The following table gives the elastic constant C12, lattice parameter a and maximum zone-centre phonon frequency without LO shift of 7 crystals of space group R-3m that contain selenium. Every value in it was calculated with LDA in CP2K.

| crystal | C12 (GPa) | a (Å) | max. phonon at Γ, no LO shift (cm⁻¹) |
|---|---|---|---|
| Hg2SeS | 65.8 | 3.9037 | 196.4 |
| ZnGeSe2 | 53.4 | 3.8188 | 188.1 |
| SnSb2Te2Se2 | 42.4 | 4.1958 | 166.1 |
| GeBi2Se4 | 34.8 | 3.8736 | 201.2 |
| Pb2SeS | 31.3 | 4.1777 | 192.7 |
| Sb2Se3 | 29.2 | 4.0107 | 207.1 |
| Y2Se3 | 25.3 | 4.0283 | 228.9 |

I find the highest maximum zone-centre phonon frequency without LO shift for Y2Se3, at 228.9 cm⁻¹, and the lowest for SnSb2Te2Se2, at 166.1 cm⁻¹. As a rough rule, the higher the elastic constant C12, the lower the maximum zone-centre phonon frequency without LO shift, with some exceptions. Compare Hg2SeS and SnSb2Te2Se2. The elastic constant C12 is 65.8 GPa for Hg2SeS and 42.4 GPa for SnSb2Te2Se2, the maximum zone-centre phonon frequency without LO shift 196.4 cm⁻¹ and 166.1 cm⁻¹. Here the crystal with the higher elastic constant C12 has the higher maximum zone-centre phonon frequency without LO shift, contrary to the trend.